# Table of change in volume per atom and distance to the site's neighbours for indium-doped crystals that contain tin

Calculations with PET-OMat-S in UPET gave the change in volume per atom and distance to the site's neighbours of 10 indium-doped crystals that contain tin, which are collected in this table.

| crystal | crystal structure | defect | change in volume (%) | mean distance to neighbours (Å) |
|---|---|---|---|---|
| Zn2GeSnO6 | R3 | In-doped, cell of 40 atoms | 2.94 | 2.148 |
| Hf2SiSnO8 | I-4m2 | In-doped, cell of 48 atoms | 2.65 | 2.021 |
| Si7Ge4Sn | Cm | In-doped, cell of 36 atoms | 1.46 | 2.556 |
| Si3Ge12Sn | Pm | In-doped, cell of 32 atoms | 1.37 | 2.658 |
| ZnCdSnO4 | Imma | In-doped, cell of 28 atoms | 0.24 | 2.222 |
| AuPtSn2 | P-3m1 | In-doped, cell of 36 atoms | -0.09 | 2.856 |
| Ge9Sn | R3m | In-doped, cell of 40 atoms | -0.18 | 2.616 |
| Si2GeSn | Pm | In-doped, +1.5% biaxial strain in the (010) plane, cell of 32 atoms | -0.28 | 2.598 |
| AgSnSe2 | R-3m | In-doped, cell of 28 atoms | -0.40 | 2.846 |
| Ag4SnBi | F-43m | In-doped, cell of 24 atoms | -0.72 | 3.358 |

Crystals with a larger change in volume per atom mostly had a smaller distance to the site's neighbours. The tendency did not hold for In-doped Si3Ge12Sn and In-doped Si2GeSn. In-doped Si3Ge12Sn had a change in volume per atom of 1.37 % and a distance to the site's neighbours of 2.658 Å, while In-doped Si2GeSn had -0.28 % and 2.598 Å, so the larger change in volume per atom came with the larger distance to the site's neighbours. Of the crystals in the table, 3 contain oxygen. Their distance to the site's neighbours averaged 2.130 Å, whereas the others averaged 2.784 Å.